What follows is a table of 12 crystals that contain calcium together with their density, Grüneisen parameter, longitudinal speed of sound and linear thermal expansion coefficient at 300 K, each value calculated with LDA in VASP 6.6.1.

```
crystal  structure  density (g/cm³)  Grüneisen parameter at 300 K  longitudinal speed of sound (km/s)  linear thermal expansion at 300 K (×10⁻⁶/K)
CaLa        P4/mmm             4.25                         0.211                                 3.2                                         3.26
CaO      rock salt             3.54                         1.567                                 8.3                                        10.63
CaSe     rock salt             4.05                         1.451                                 5.2                                        13.61
CaTe     rock salt             4.62                         1.453                                 4.2                                        14.48
SrCaTe2     P4/mmm             4.86                         1.478                                 3.9                                        14.67
Ca2TeSe     P4/mmm             4.35                         1.566                                 4.6                                        15.30
Ca2PI         R-3m             3.61                         1.451                                 4.6                                        16.89
CaPd     CsCl type             6.09                         1.809                                 4.0                                        17.02
Ca2AsI        R-3m             4.11                         1.481                                 4.1                                        18.19
CaTl     CsCl type             7.66                         1.568                                 3.1                                        18.61
CaHg     CsCl type             8.14                         1.683                                 3.2                                        18.82
CaCl2     fluorite             2.65                         1.946                                 5.3                                        21.86
```

Comparing the columns shows that a lower density mostly accompanies a higher longitudinal speed of sound, even if the pattern has exceptions. The tendency does not hold for CaPd and CaLa. Here the crystal with the higher longitudinal speed of sound is CaPd (4.0 km/s against 3.2 km/s), but the density of CaPd (6.09 g/cm³) is higher than that of CaLa (4.25 g/cm³). The comparison of Ca2TeSe with Ca2AsI gives another exception. Although the longitudinal speed of sound of Ca2TeSe is higher at 4.6 km/s, against 4.1 km/s for Ca2AsI, its density of 4.35 g/cm³ is higher than the 4.11 g/cm³ found for Ca2AsI. Of the crystals in the table, CaO has the highest longitudinal speed of sound, at 8.3 km/s, and CaTl the lowest longitudinal speed of sound, at 3.1 km/s.